## Crystals of space group P2_1/m: band gap and volume per atom

For this exercise, 9 crystals of space group P2_1/m were calculated with vdW-DF-cx in SIESTA 5.4.2, and the table gives their band gap and volume per atom. The mean atomic mass in the table is simply derived from the formula of each crystal.

```json
[
  {"crystal": "Y2O3", "band gap (eV)": 2.7, "mean atomic mass (u)": 45, "volume per atom (Å³)": 13.6},
  {"crystal": "TaNbO5", "band gap (eV)": 1.9, "mean atomic mass (u)": 51, "volume per atom (Å³)": 13.9},
  {"crystal": "NiIrGe2", "band gap (eV)": 0.0, "mean atomic mass (u)": 99, "volume per atom (Å³)": 14.8},
  {"crystal": "MgSnO2", "band gap (eV)": 1.8, "mean atomic mass (u)": 44, "volume per atom (Å³)": 16.3},
  {"crystal": "K2HBrO", "band gap (eV)": 3.8, "mean atomic mass (u)": 35, "volume per atom (Å³)": 22.8},
  {"crystal": "ZrHfSe4", "band gap (eV)": 0.6, "mean atomic mass (u)": 98, "volume per atom (Å³)": 22.9},
  {"crystal": "Sb4SeS5", "band gap (eV)": 0.9, "mean atomic mass (u)": 73, "volume per atom (Å³)": 24.0},
  {"crystal": "Bi4SeS5", "band gap (eV)": 0.9, "mean atomic mass (u)": 108, "volume per atom (Å³)": 25.0},
  {"crystal": "Sn3S2", "band gap (eV)": 0.0, "mean atomic mass (u)": 84, "volume per atom (Å³)": 26.4}
]
```

Of the crystals in the table, 4 contain oxygen. Their mean band gap is 2.5 eV, compared with 0.5 eV for all the others. Here the mean atomic mass and the band gap tend to move in opposite directions. A case that runs against it is Bi4SeS5, whose mean atomic mass of 108 u exceeds the 84 u of Sn3S2, while its band gap of 0.9 eV is larger than the value for Sn3S2, 0.0 eV.